The table below covers 16 crystals of space group Fm-3m. The volume per atom and band gap in it were calculated with PBEsol, using VASP. The mean atomic mass is set by the formula alone, and the calculations don't enter into it.

```
crystal    volume per atom (Å³)  band gap (eV)  mean atomic mass (u)
Sr2MgWO6                  12.33            2.8                 47.94
K2ScCuI6                  36.07            1.5                 94.81
LuTaGe2O6                 13.44            1.4                 59.72
Rb2NbBiO6                 13.95            0.2                 56.88
In6I3N                    34.16            0.0                108.36
HfVIr6                    14.38            0.0                172.84
Sr3Ga                     36.02            0.0                 83.15
Ca2TiReO6                 11.67            0.0                 41.02
AuMo3                     15.80            0.0                121.21
La2TiCuO6                 11.78            0.0                 48.52
Ba2SrIrO6                 15.45            0.0                 65.05
Sr2FeCoO6                 10.81            0.0                 38.60
Pr2TiNiO6                 11.26            0.0                 48.44
NaScTa2O6                 12.35            0.0                 52.58
Sr2CdOsO6                 13.75            0.0                 57.39
Ba2ReWO6                  12.95            0.0                 74.07
```

For volume per atom, the two ends are K2ScCuI6 at 36.07 Å³ and Sr2FeCoO6 at 10.81 Å³. So volume per atom and mean atomic mass tend to rise together, and a larger volume per atom generally means a higher mean atomic mass. If you compare Sr3Ga with HfVIr6, it goes against the trend. Sr3Ga has the larger volume per atom (36.02 Å³ against 14.38 Å³), and still its mean atomic mass (83.15 u) is lower than that of HfVIr6 (172.84 u). Likewise for Rb2NbBiO6 and Ba2ReWO6: Rb2NbBiO6 comes with the larger volume per atom (13.95 Å³ versus 12.95 Å³), and still the mean atomic mass of Rb2NbBiO6 is lower than that of Ba2ReWO6, 56.88 u as opposed to 74.07 u. The 11 crystals that contain oxygen have a mean volume per atom of 12.70 Å³, and the rest have one of 27.29 Å³. One thing to keep in mind: PBEsol band gaps usually fall short of measured values.